## Crystals of four elements compared by minimum direct gaps

The table lists the minimum direct gaps of 8 crystals of four elements, which we calculate with WC in ABINIT 10.8.3. A relaxation with r2SCAN provides the crystal structures used here. Unlike the other columns, the mean atomic mass comes directly from the formula rather than from the calculations.

| crystal | structure | mean atomic mass (u) | minimum direct gap (eV) |
|---|---|---|---|
| Cd5TeSe2S2 | I-4m2 | 91 | 0.3 |
| ScAu2BiO4 | P-3m1 | 89 | 1.8 |
| MgCdSeS | Pmm2 | 62 | 1.5 |
| Al2InSbP2 | Imm2 | 59 | 0.2 |
| Al2InP2N | Imm2 | 41 | 0.8 |
| Li2TaNbO6 | Fm-3m | 38 | 2.0 |
| ZnCdSi2O6 | R3 | 33 | 3.2 |
| K2ScBO4 | F-43m | 25 | 3.0 |

The mean atomic mass mostly decreases as the minimum direct gap increases: a larger minimum direct gap usually comes with a lower mean atomic mass. Compared with Al2InSbP2, ScAu2BiO4 has a larger minimum direct gap (1.8 eV against 0.2 eV) but a higher mean atomic mass (89 u against 59 u), contrary to the trend. The largest minimum direct gap belongs to ZnCdSi2O6, with 3.2 eV. At the other end, the minimum direct gap of Al2InSbP2 is smallest, with 0.2 eV.

Some of these crystals exist only on paper, and calculations of this kind do not tell whether the others can be made.